Data set: density and mean nearest-neighbour distance of crystals that contain antimony

MACE 0.3.16 was used with MACE-MPA-0 to calculate the density and mean nearest-neighbour distance of the 17 crystals that contain antimony tabulated below. The column giving mean atomic mass is obtained from each formula and is not an outcome of the calculations.

| crystal | mean atomic mass (u) | density (g/cm³) | mean nearest-neighbour distance (Å) |
|---|---|---|---|
| In3TlBi3Sb (Amm2) | 162.19 | 8.684 | 3.120 |
| NiCuSb2 (P-3m1) | 91.44 | 8.108 | 2.607 |
| GaIn2SbAs2 (P-3m1) | 95.16 | 6.667 | 2.820 |
| In3SbTe2 (Immm) | 120.24 | 6.650 | 3.067 |
| SrBiSb (P4/nmm) | 139.45 | 6.356 | 3.041 |
| In2BiSb (R3m) | 140.09 | 6.176 | 2.881 |
| InBSbN (R3m) | 65.35 | 6.007 | 1.888 |
| LiSbTe2 (Pnnm) | 95.97 | 5.466 | 3.012 |
| B4Sb2AsN (R3m) | 46.96 | 5.406 | 1.955 |
| GaIn4Sb2As3 (Cm) | 99.73 | 5.344 | 2.666 |
| Al2GaIn4BSb8 (Cm) | 97.99 | 5.182 | 2.614 |
| Cu3SbS4 (I-42m) | 55.08 | 4.588 | 2.327 |
| Al3Ga2Sb4As (Imm2) | 78.24 | 4.555 | 2.631 |
| MgGeSb2 (R3m) | 85.11 | 4.315 | 2.690 |
| K6BiSbO8 (P2) | 43.33 | 4.049 | 2.286 |
| Al5SbAs5P (Cm) | 55.19 | 3.859 | 2.459 |
| Li12BiSb3 (Pm-3m) | 41.10 | 3.800 | 2.842 |

On the whole, mean atomic mass and mean nearest-neighbour distance rise together: where the mean atomic mass is higher, the mean nearest-neighbour distance tends to be larger as well. One counter-example is NiCuSb2, whose mean atomic mass of 91.44 u is higher than the 41.10 u of Li12BiSb3. Even so, its mean nearest-neighbour distance is smaller, at 2.607 Å compared with 2.842 Å. In3TlBi3Sb has the largest mean nearest-neighbour distance of all entries, at 3.120 Å. At the other end is InBSbN, with 1.888 Å.